Crystals that contain copper compared by density of states near the Fermi level, density and mean nearest-neighbour distance

Each of the 15 crystals that contain copper in the table has its density of states near the Fermi level, density and mean nearest-neighbour distance listed, as calculated with PBE in VASP 6.6.1.

```
crystal    structure  DOS within 0.2 eV of the Fermi level (states/eV per atom)  density (g/cm³)  mean nearest-neighbour distance (Å)
AlCu6Bi         Pmm2                                                       0.30              8.8                                2.572
ZnCuSe2       Pmc2_1                                                       0.65              5.3                                2.415
AlNiCuAg       F-43m                                                       0.44              7.8                                2.609
Cu2AgSn       P2_1/m                                                       0.28              9.0                                2.682
CoCuAg2          R3m                                                       0.71              9.5                                2.638
Cu3Ag3Sn2       R-3m                                                       0.25              9.1                                2.709
Ti6CoCu        P-6m2                                                       1.39              5.5                                2.686
NiCu2Ru         Pmm2                                                       1.10              9.7                                2.542
CuIr2         I4/mmm                                                       1.01             17.8                                2.671
AlCu3           Pmmn                                                       0.33              7.2                                2.585
Ni3Cu3Sn2       Pmm2                                                       0.55              9.2                                2.605
NiCu5           R-3m                                                       0.51              7.4                                2.380
Al2NiCu4         R3m                                                       0.39              6.8                                2.542
CuAs2           Pnnm                                                       0.43              6.4                                2.469
CuBiTeO       P4/nmm                                                       0.09              8.6                                2.522
```

We see no clear relation between the density and the density of states near the Fermi level here. The highest density of states near the Fermi level in the table belongs to Ti6CoCu, at 1.39 states/eV per atom. At the other end is CuBiTeO, with 0.09 states/eV per atom.

Volumes from PBE are usually a little larger than measured, so the densities are a little low.